# Computed defect formation energy and maximum shift of a host atom for boron vacancies

For 12 boron vacancies, the table gives the defect formation energy and maximum shift of a host atom as PBE calculations in VASP yield them.

| crystal | crystal structure | defect | defect formation energy (eV) | max. shift of a host atom (Å) |
|---|---|---|---|---|
| TaWB2 | R-3m | B vacancy, cell of 27 atoms | 0.30 | 0.07 |
| LiBC | P6_3/mmc | B vacancy, cell of 53 atoms | 4.92 | 0.17 |
| LiGeB4 | Pmmm | B vacancy (site 2 of 2), cell of 23 atoms | 0.79 | 0.26 |
| GaBP2 | R3m | B vacancy, +1.6% biaxial strain in the (0001) plane, cell of 27 atoms | 1.79 | 0.54 |
| NiB | Cmcm | B vacancy, cell of 23 atoms | 0.15 | 0.10 |
| AlBAs2 | P-4m2 | B vacancy, cell of 31 atoms | 1.06 | 0.15 |
| B2AsN | P-4m2 | B vacancy, cell of 31 atoms | -1.20 | 0.36 |
| GaB5PN5 | P3m1 | B vacancy (site 2 of 5), cell of 47 atoms | 3.68 | 0.22 |
| NbBO4 | I4_1/amd | B vacancy, cell of 35 atoms | 10.70 | 0.09 |
| LiB2C4 | Cmmm | B vacancy, cell of 27 atoms | 3.08 | 0.22 |
| VB2 | P6/mmm | B vacancy, cell of 23 atoms | 0.92 | 0.04 |
| LaB4C2 | Amm2 | B vacancy (8-fold site), cell of 27 atoms | 0.42 | 0.15 |

The B vacancy in NbBO4 has the highest defect formation energy in the table, 10.70 eV, and the B vacancy in B2AsN the lowest, -1.20 eV. Knowing the maximum shift of a host atom of a crystal here tells little about its defect formation energy. These energies describe neutral defects, for atoms exchanged with the pure elements.